### Table of elastic constant C11, bulk modulus, mean nearest-neighbour distance and Poisson's ratio for crystals of space group P-43m

The 6 crystals of space group P-43m in this table are compared by elastic constant C11, bulk modulus, mean nearest-neighbour distance and Poisson's ratio. The calculations used MACE-MPA-0 and were run in MACE 0.3.16.

| crystal | C11 (GPa) | bulk modulus (GPa) | mean nearest-neighbour distance (Å) | Poisson's ratio |
|---|---|---|---|---|
| SnC7 | 316.97 | 214.9 | 1.68 | 0.26 |
| AlB3P4 | 154.66 | 110.9 | 2.03 | 0.29 |
| GaB3P4 | 174.94 | 121.5 | 2.04 | 0.28 |
| InB3P4 | 150.61 | 112.0 | 2.10 | 0.33 |
| Ga3In5Pd4 | 89.61 | 70.9 | 2.72 | 0.39 |
| Y2Mg3As4 | 78.06 | 51.5 | 2.75 | 0.38 |

Sorted by elastic constant C11, the crystals fall roughly into the reverse order by Poisson's ratio. A higher elastic constant C11 usually comes with a lower Poisson's ratio. Ga3In5Pd4 and Y2Mg3As4 run against this tendency. Although the elastic constant C11 of Ga3In5Pd4 is higher, 89.61 GPa as against 78.06 GPa, its Poisson's ratio (0.39) is higher than that of Y2Mg3As4 (0.38). In the series AlB3P4 0.29, GaB3P4 0.28, InB3P4 0.33, one element moves down its group at each step, but the Poisson's ratio does not change in one direction throughout.